Calculations with AM05 in SIESTA 5.4.2 provide the mean nearest-neighbour distance and band gap of 14 crystals that contain zinc, which are given in the table below. Band gaps calculated with AM05 are usually smaller than measured ones.

```
crystal             mean nearest-neighbour distance (Å)  band gap (eV)
LaZnSn (Ima2)                                      2.82          0.000
ZnCdCu2O4 (Pm)                                     1.98          0.000
Zn3Ge (I4/mmm)                                     2.77          0.000
ZnAl3 (Cu3Au type)                                 2.79          0.000
Zn3Bi (I4/mmm)                                     2.97          0.000
ZnHg2Te3 (P3m1)                                    2.77          0.000
Zn3CdAu4 (R-3m)                                    2.78          0.000
Cu2ZnSnS4 (P-42c)                                  2.32          0.247
ZnHgPbSe3 (P3m1)                                   2.62          0.817
Zn4SO3 (Pm-3m)                                     2.24          1.081
Zn3CdTe4 (Amm2)                                    2.66          1.131
MgZn3Te2SeS (Pm)                                   2.49          1.131
ZnS (P6_3mc)                                       2.32          2.470
ZnAl2O4 (spinel)                                   1.93          4.064
```

Zn3Bi shows the largest mean nearest-neighbour distance in the table (2.97 Å), while the smallest belongs to ZnAl2O4 (1.93 Å). As the band gap increases, the mean nearest-neighbour distance mostly decreases. An exception is Zn3CdTe4. Its band gap of 1.131 eV exceeds the 0.000 eV of ZnCdCu2O4, but its mean nearest-neighbour distance, 2.66 Å, is larger than that of ZnCdCu2O4, 1.98 Å.